### Table of maximum gap near the Fermi level and maximum atomic spin moment for point defects in crystals that contain boron

The following table gives maximum gap near the Fermi level and maximum atomic spin moment for 11 point defects in crystals that contain boron, as calculated by GPAW 26.7.0 at the HSE06@PBE level. Before the property calculations, each structure was relaxed with r2SCAN.

| crystal | crystal structure | defect | max. gap near the Fermi level (eV) | max. spin moment of an atom (μB) |
|---|---|---|---|---|
| AlBO3 | R-3c | Si-doped, cell of 40 atoms | 4.976 | 0.32 |
| KBe2BO3F2 | R32 | Cl-doped, cell of 36 atoms | 3.834 | 0.12 |
| SrSnB2O6 | R-3 | Bi-doped, cell of 40 atoms | 3.158 | 0.18 |
| B6PN5 | R3 | B-on-P antisite, cell of 48 atoms | 3.120 | 0.19 |
| RbMgBO3 | P6_3/mmc | Ge-doped, cell of 36 atoms | 2.540 | 0.19 |
| InBO3 | R-3c | 16.7% N | 2.429 | 0.30 |
| B3BiO6 | C2 | B vacancy (4-fold site), cell of 29 atoms | 2.407 | 0.46 |
| AlGaB2N4 | Amm2 | N vacancy (next to 2 B), cell of 31 atoms | 2.395 | 0.06 |
| AlBN2 | R3m | Al vacancy, cell of 27 atoms | 2.253 | 0.30 |
| BPS4 | I-4 | Ge-doped, cell of 30 atoms | 2.072 | 0.14 |
| RbNa2BO3 | Pmmn | Ge-doped, cell of 28 atoms | 1.829 | 0.13 |

In this table, maximum atomic spin moment does not follow maximum gap near the Fermi level in any clear way. Maximum gap near the Fermi level ranges from 1.829 eV for Ge-doped RbNa2BO3 to 4.976 eV for Si-doped AlBO3. Maximum gap near the Fermi level is almost equal for the B vacancy in B3BiO6 (2.407 eV) and the N vacancy in AlGaB2N4 (2.395 eV), whereas maximum atomic spin moment is 0.46 μB and 0.06 μB respectively.